The following values of formation energy, minimum direct gap and mean nearest-neighbour distance were calculated for 8 crystals of four elements with RPBE, using VASP 6.6.1. No calculation is involved in the mean atomic mass, which is determined by the formula.

| crystal | formation energy (eV/atom) | minimum direct gap (eV) | mean atomic mass (u) | mean nearest-neighbour distance (Å) |
|---|---|---|---|---|
| MgSiSbN (P3m1) | -0.27 | 0.21 | 47.0 | 2.07 |
| ScFe2BiO6 (R3) | -1.64 | 1.03 | 46.2 | 2.03 |
| Ba2TaAlO6 (Fm-3m) | -2.78 | 3.53 | 57.9 | 2.19 |
| TiAl2PbO6 (I-42m) | -2.17 | 1.54 | 40.5 | 1.99 |
| YScAl2N4 (R3m) | -1.16 | 1.35 | 30.5 | 2.20 |
| CaTiAl2O6 (I-42m) | -2.63 | 1.55 | 23.8 | 1.96 |
| CsPbIF2 (Pmmm) | -2.00 | 3.07 | 101.0 | 2.90 |
| Mg2CdHgSe4 (Pmm2) | -0.77 | 0.98 | 84.7 | 2.65 |

- As a rule, though with exceptions, the crystals with a larger minimum direct gap have a lower formation energy.
- The tendency does not hold for YScAl2N4 and ScFe2BiO6. The minimum direct gap of YScAl2N4 is larger, 1.35 eV against 1.03 eV, but its formation energy, -1.16 eV/atom, is higher than that of ScFe2BiO6, -1.64 eV/atom.
- Ba2TaAlO6 shows the largest minimum direct gap, 3.53 eV, while MgSiSbN shows the smallest minimum direct gap, 0.21 eV.